**Results for films with (10-10) faces: minimum direct gap and ionisation energy**

This table gives the minimum direct gap and ionisation energy of 7 films with (10-10) faces as calculated with HSEsol in VASP 6.6.1. The geometries come from a prior relaxation with r2SCAN, a method other than the one used for the properties.

| crystal | crystal structure | film | minimum direct gap (eV) | ionisation energy (eV) |
|---|---|---|---|---|
| Al2Ga3SbAs3N3(10-10) | P31m | 10.3 Å | 1.2 | 5.060 |
| MgZnSe2(10-10) | R-3m | 5.5 Å | 1.9 | 5.683 |
| InN(10-10) | wurtzite | 12.4 Å | 0.9 | 5.770 |
| Na3P(10-10) | P6_3/mmc | 4.3 Å | 0.5 | 2.500 |
| KSnAs(10-10) | P6_3mc | 3.6 Å | 1.3 | 4.627 |
| LiGaPb2O6(10-10) | P-31m | 14.0 Å | 1.3 | 7.441 |
| Sn3N4(10-10) | P6_3/m | 7.6 Å | 0.9 | 6.537 |

Of all crystals in the table, LiGaPb2O6(10-10) has the highest ionisation energy, at 7.441 eV, and Na3P(10-10) the lowest, at 2.500 eV. For this set of crystals, knowing the ionisation energy says little about the minimum direct gap. Although MgZnSe2(10-10) (5.683 eV) and InN(10-10) (5.770 eV) hardly differ in ionisation energy, the minimum direct gap is 1.9 eV for the first and 0.9 eV for the second.